# Table of point defects in crystals that contain bismuth: maximum shift of a host atom and density of states near the Fermi level

With PBE in Quantum ESPRESSO, the maximum shift of a host atom and density of states near the Fermi level were calculated for 8 point defects in crystals that contain bismuth. The results are listed in the table.

| crystal | crystal structure | defect | max. shift of a host atom (Å) | DOS within 0.4 eV of the Fermi level (states/eV per atom) |
|---|---|---|---|---|
| Ti4GaBiC2 | P-6m2 | Bi vacancy, cell of 31 atoms | 0.8 | 0.494 |
| In5Bi | R-3m | In vacancy (8-fold site), cell of 23 atoms | 0.5 | 0.466 |
| YBi | rock salt | Y interstitial, cell of 33 atoms | 0.4 | 0.298 |
| PdBi | NiAs type | Pd interstitial, cell of 33 atoms | 0.2 | 0.503 |
| Au2Bi | cubic Laves | Bi vacancy, cell of 23 atoms | 0.1 | 0.336 |
| NaBi | P4/mmm | Bi vacancy, cell of 31 atoms | 0.1 | 0.413 |
| La4BiSb | I4mm | Sb vacancy, cell of 29 atoms | 0.1 | 1.344 |
| Li5Bi | R32 | Bi vacancy, cell of 23 atoms | 0.1 | 0.423 |

At the top of the range in density of states near the Fermi level stands the Sb vacancy in La4BiSb, with 1.344 states/eV per atom. At the bottom stands the Y interstitial in YBi, with 0.298 states/eV per atom. In this table, no clear relation is seen between maximum shift of a host atom and density of states near the Fermi level.